The minimum optical phonon frequency, Fermi velocity and c-axis phonon-limited resistivity at 300 K of crystals of space group P4/mmm

The table below lists the minimum optical phonon frequency, Fermi velocity and c-axis phonon-limited resistivity at 300 K of 9 crystals of space group P4/mmm, all calculated with r2SCAN in the unnamed code.

| crystal | min. optical phonon at Γ (cm⁻¹) | mean Fermi velocity (×10⁵ m/s) | c-axis phonon-limited resistivity at 300 K (μΩ cm) |
|---|---|---|---|
| Al2CuRu | 148 | 6.986 | 10.80 |
| HfNbGe2 | 77 | 4.488 | 45.70 |
| ZrNbC2 | 214 | 7.079 | 19.96 |
| Ta2CuW | 98 | 3.126 | 27.73 |
| TiAl2Rh | 151 | 4.036 | 31.76 |
| HfRu2Ge | 123 | 2.680 | 116.70 |
| ZrHfSiGe | 92 | 4.530 | 33.38 |
| ZrVSi2 | 113 | 3.181 | 78.23 |
| InAuPd2 | 95 | 6.420 | 7.88 |

There is a general tendency for the c-axis phonon-limited resistivity at 300 K to be lower where the Fermi velocity is higher. HfNbGe2 and Ta2CuW are a case where the tendency fails, since HfNbGe2 has the higher Fermi velocity (4.488 ×10⁵ m/s compared with 3.126 ×10⁵ m/s) but a c-axis phonon-limited resistivity at 300 K that is higher (45.70 μΩ cm compared with 27.73 μΩ cm). Although the Fermi velocity of Ta2CuW (3.126 ×10⁵ m/s) is very close to that of ZrVSi2 (3.181 ×10⁵ m/s), the c-axis phonon-limited resistivity at 300 K is quite different: 27.73 μΩ cm against 78.23 μΩ cm. If the table is split into the 3 crystals that contain germanium and the remainder, the mean c-axis phonon-limited resistivity at 300 K is 65.26 μΩ cm for the first group and 29.39 μΩ cm for the second. Looking at the c-axis phonon-limited resistivity at 300 K, the two ends of the range are HfRu2Ge at 116.70 μΩ cm and InAuPd2 at 7.88 μΩ cm.